Calculated values of maximum zone-centre phonon frequency without LO shift, mean nearest-neighbour distance and density are reported here for 19 crystals of two elements. They were obtained with VASP 6.6.1 at the AM05 level. We note that the mean atomic mass follows from the composition and was not computed.

| crystal | structure | max. phonon at Γ, no LO shift (cm⁻¹) | mean nearest-neighbour distance (Å) | density (g/cm³) | mean atomic mass (u) |
|---|---|---|---|---|---|
| InBr | Cmcm | 92 | 2.9970 | 5.11 | 97.36 |
| ZrC | rock salt | 442 | 2.3330 | 6.75 | 51.62 |
| LuH2 | fluorite | 1201 | 2.1511 | 9.59 | 59.00 |
| GaIr3 | Cu3Au type | 199 | 2.7067 | 19.14 | 161.60 |
| MoC | rock salt | 409 | 2.1622 | 8.87 | 53.98 |
| YAs | rock salt | 188 | 2.8760 | 5.72 | 81.91 |
| Si7Sn | P-43m | 474 | 2.3970 | 3.02 | 39.41 |
| CdCu | CsCl type | 171 | 2.7179 | 9.45 | 87.98 |
| TaC | rock salt | 566 | 2.2179 | 14.68 | 96.48 |
| InP | wurtzite | 324 | 2.5469 | 4.75 | 72.90 |
| AlCo | CsCl type | 346 | 2.4439 | 6.35 | 42.96 |
| GeSn | zinc blende | 228 | 2.6588 | 5.49 | 95.67 |
| PtMo | Pmma | 229 | 2.7108 | 16.38 | 145.52 |
| YSb | rock salt | 169 | 3.0602 | 6.10 | 105.33 |
| PbS | rock salt | 59 | 2.9609 | 7.65 | 119.63 |
| CuAg | CsCl type | 201 | 2.6316 | 10.14 | 85.71 |
| GeS2 | I-42d | 397 | 2.2412 | 3.05 | 45.58 |
| Au2S | Pn-3m | 403 | 2.2721 | 9.79 | 142.00 |
| Li2O | antifluorite | 528 | 1.9982 | 2.02 | 9.96 |

Across the table, the maximum zone-centre phonon frequency without LO shift is highest for LuH2 (1201 cm⁻¹) and lowest for PbS (59 cm⁻¹). Crystals with a higher maximum zone-centre phonon frequency without LO shift generally have a smaller mean nearest-neighbour distance, although the trend is not without exceptions. A comparison of Si7Sn and GeS2 runs against this tendency. Si7Sn has the higher maximum zone-centre phonon frequency without LO shift of the two (474 cm⁻¹ against 397 cm⁻¹), while its mean nearest-neighbour distance (2.3970 Å) is larger than that of GeS2 (2.2412 Å). PtMo and CuAg also run counter to the trend: although the maximum zone-centre phonon frequency without LO shift of PtMo is higher (229 cm⁻¹ compared with 201 cm⁻¹), its mean nearest-neighbour distance, at 2.7108 Å, is larger than that of CuAg, at 2.6316 Å.